Calculations with PBEsol+U in VASP 6.6.1 gave the bulk modulus, shear modulus and volume per atom of 9 crystals of three elements, which are listed here.

| crystal | bulk modulus (GPa) | shear modulus (GPa) | volume per atom (Å³) |
|---|---|---|---|
| FeAsI (Pmn2_1) | 84.7 | 65.09 | 19.0 |
| FeSbI (Pmn2_1) | 72.3 | 55.74 | 21.5 |
| ScNiBi (half-Heusler) | 102.1 | 58.30 | 19.1 |
| CuAgSe (Cmcm) | 43.5 | 14.43 | 19.2 |
| ScNiSb (half-Heusler) | 115.3 | 70.16 | 17.9 |
| TiGeO4 (Cmmm) | 229.4 | 119.77 | 10.2 |
| Cd2SeO (P-4m2) | 69.4 | 13.64 | 21.1 |
| HgZnTe2 (P-4m2) | 46.0 | 18.21 | 30.9 |
| FePI (Pmn2_1) | 94.2 | 72.94 | 17.5 |

The largest volume per atom in the table belongs to HgZnTe2, at 30.9 Å³. The smallest volume per atom belongs to TiGeO4, at 10.2 Å³. Where the volume per atom is larger, the shear modulus is usually lower. FeSbI and CuAgSe run against this tendency: FeSbI has the larger volume per atom (21.5 Å³ against 19.2 Å³), yet its shear modulus is higher (55.74 GPa against 14.43 GPa). The volume per atom of ScNiBi (19.1 Å³) is close to that of CuAgSe (19.2 Å³), whereas the shear modulus differs markedly, at 58.30 GPa and 14.43 GPa. Moving down the group in the series FePI 17.5 Å³, FeAsI 19.0 Å³, FeSbI 21.5 Å³, the volume per atom grows at each step.